### A table of density and mean nearest-neighbour distance for crystals of three elements

For 14 crystals of three elements we list here the density and mean nearest-neighbour distance, which were obtained from calculations with PBEsol, carried out in the unnamed code. The mean atomic mass in the table is not a result of the calculations but follows directly from the chemical formula.

```
crystal      structure  density (g/cm³)  mean atomic mass (u)  mean nearest-neighbour distance (Å)
MgHg4Se5         I-4m2             7.17                122.15                               2.6307
V2FeW          Heusler            11.10                 85.39                               2.5506
TbYZn4          P6/mmm             7.33                 84.89                               2.7198
NbAlMo2         P4/mmm             8.20                 77.95                               2.7031
HfNF      half-Heusler            10.43                 70.50                               2.2197
Al4GaIn3            Pm             5.38                 65.26                               2.8577
GaIn3N4           Amm2             6.77                 58.78                               2.0501
CsCrCl3           C2/m             3.57                 58.25                               2.6117
AlWO4           P2_1/c             7.52                 45.80                               1.9138
KLaH2            P-3m1             3.85                 45.01                               2.6178
ScGa3O6            R-3             5.43                 35.01                               1.9354
NaCrF4            Cmmm             3.27                 25.16                               1.9503
LiCrF4            P2/m             3.48                 22.49                               1.9095
ScBN2               Cm             3.68                 20.95                               1.7053
```

The mean nearest-neighbour distance broadly follows the mean atomic mass, so that crystals whose mean atomic mass is higher tend to have a mean nearest-neighbour distance that is larger too. The tendency does not hold everywhere. Compared with Al4GaIn3, V2FeW has the higher mean atomic mass (85.39 u against 65.26 u) but a mean nearest-neighbour distance that is smaller, 2.5506 Å against 2.8577 Å. A similar mean atomic mass does not imply a similar mean nearest-neighbour distance, as AlWO4 and KLaH2 show: their mean atomic masses of 45.80 u and 45.01 u nearly coincide, while their mean nearest-neighbour distances are 1.9138 Å and 2.6178 Å.